Elastic constant C44, density and elastic constant C12 of crystals that contain aluminium

The table lists the elastic constant C44, density and elastic constant C12 of 17 crystals that contain aluminium, calculated with PET-OMat-S in UPET.

| crystal | structure | C44 (GPa) | density (g/cm³) | C12 (GPa) |
|---|---|---|---|---|
| Al2PtIr | P4/mmm | 85.2 | 12.84 | 131.59 |
| Al3SbAs2 | P3m1 | 30.3 | 3.80 | 35.32 |
| AlGa6As4P3 | R3m | 37.4 | 4.42 | 38.48 |
| AlIr | CsCl type | 127.3 | 13.29 | 179.20 |
| Al3Sb2As | P-4m2 | 40.0 | 3.96 | 21.54 |
| TiAl5Ir | P4/mmm | 67.3 | 5.41 | 56.65 |
| Al2Ni7Ge2 | P-6m2 | 40.4 | 7.46 | 158.16 |
| AlGa2Sb3 | I-4m2 | 37.7 | 4.89 | 16.86 |
| AlGa2BAs4 | R3m | 38.7 | 4.66 | 41.01 |
| ScAl2RuO6 | R3 | 81.1 | 4.90 | 175.80 |
| AlInS3 | R3c | 29.0 | 3.97 | 65.75 |
| YAl2InN4 | P-42m | 64.1 | 4.77 | 109.29 |
| NbAlC2 | P4/mmm | 148.3 | 5.56 | 89.83 |
| Cr2AlN | P6_3/mmc | 94.5 | 5.45 | 20.62 |
| AlS | rock salt | 9.6 | 2.77 | 60.21 |
| Na2Al2SiGe | P4mm | 22.6 | 2.60 | 27.38 |
| AlN | rock salt | 262.6 | 4.04 | 151.79 |

The elastic constant C44 and the density largely increase together: the higher the density, the higher the elastic constant C44 in most cases. Against this tendency, the elastic constant C44 of Al2Ni7Ge2 (40.4 GPa) is lower than that of AlN (262.6 GPa), even though the density of Al2Ni7Ge2 (7.46 g/cm³) is higher than that of AlN (4.04 g/cm³). Averaged over the 3 crystals that contain iridium, the density is 10.51 g/cm³. For the other crystals the average is 4.52 g/cm³.